## A table of lattice parameter c, volume per atom, maximum zone-centre phonon frequency without LO shift and Young's modulus for crystals of space group C222 that contain arsenic

What this table holds is the lattice parameter c, volume per atom, maximum zone-centre phonon frequency without LO shift and Young's modulus of 7 crystals of space group C222 that contain arsenic. None of it is measured: every value comes from PET-OMat-S calculations run in UPET 0.3.1.

```
crystal     c (Å)  volume per atom (Å³)  max. phonon at Γ, no LO shift (cm⁻¹)  Young's modulus (GPa)
Al2SbAs    5.9834                  26.7                                   354                     85
AlGa5As6   5.7481                  23.8                                   345                     96
Al6AsP5    5.5473                  21.3                                   438                    115
Ga6AsP5    5.5489                  21.3                                   362                    117
Cr3Si4As2  6.6195                  13.0                                   424                    193
Ta3Si4As2  6.7435                  15.4                                   384                    243
Nb3Si4As2  6.7596                  15.5                                   377                    263
```

Of all the crystals here, the maximum zone-centre phonon frequency without LO shift is highest for Al6AsP5 (438 cm⁻¹) and lowest for AlGa5As6 (345 cm⁻¹). If you sort by maximum zone-centre phonon frequency without LO shift, the volumes per atom tend to drop as you go, so a higher maximum zone-centre phonon frequency without LO shift mostly goes with a smaller volume per atom. Compare Al6AsP5 with Ta3Si4As2. The maximum zone-centre phonon frequency without LO shift is higher for Al6AsP5 (438 cm⁻¹ against 384 cm⁻¹), but the volume per atom of Al6AsP5 is larger (21.3 Å³ against 15.4 Å³).